For 6 sheets that contain antimony, the electron affinity and minimum direct gap were calculated with PBEsol using VASP, and the results are collected below. All calculations start from structures that had already been relaxed with PBE.

```
crystal     electron affinity (eV)  minimum direct gap (eV)
InSbTe2Se                     4.98                    0.632
GaBi2SbTe6                    4.82                    0.624
BiSbTe2Se                     4.62                    1.006
Sb2Te2S                       4.41                    0.949
GeSnSb4Te8                    4.34                    0.846
BiSb3Te6                      4.01                    0.607
```

Of all the crystals listed, BiSbTe2Se comes out with the largest minimum direct gap (1.006 eV), while BiSb3Te6 has the smallest (0.607 eV). Knowing the minimum direct gap of a crystal in this table tells you little about its electron affinity.